Each of the 11 titanium interstitials in this table has its defect formation energy and maximum shift of a host atom given, calculated with MACE-MPA-0 in MACE.

```
crystal     crystal structure                             defect  defect formation energy (eV)  max. shift of a host atom (Å)
TiPtGe           half-Heusler  Ti interstitial, cell of 49 atoms                         0.441                           0.13
HfTiAl4O10               Amm2  Ti interstitial, cell of 49 atoms                         1.178                           0.16
ZrTi3O8                    P2  Ti interstitial, cell of 25 atoms                        -0.273                           0.30
ZrHf2TiO8                 I-4  Ti interstitial, cell of 25 atoms                         1.785                           0.34
Ti                        hcp  Ti interstitial, cell of 37 atoms                         2.764                           0.38
Ba3Ti2TaO9             P4/mmm  Ti interstitial, cell of 31 atoms                         5.019                           0.41
HfTiS4                     Pc  Ti interstitial, cell of 25 atoms                        -1.524                           0.51
Zr2HfTiO8                C222  Ti interstitial, cell of 37 atoms                         0.348                           0.81
BaTiO3                 C222_1  Ti interstitial, cell of 31 atoms                         2.874                           0.96
Y3Ti3Al2C2               P4mm  Ti interstitial, cell of 31 atoms                         0.227                           1.06
HfTi2NbO8                  Cm  Ti interstitial, cell of 37 atoms                         0.722                           2.55
```

The defect formation energy ranges from -1.524 eV for the Ti interstitial in HfTiS4 up to 5.019 eV for the Ti interstitial in Ba3Ti2TaO9. Between the defect formation energy and the maximum shift of a host atom there is no clear pattern here.

These are neutral defects. Atoms removed or added are exchanged with the pure elements.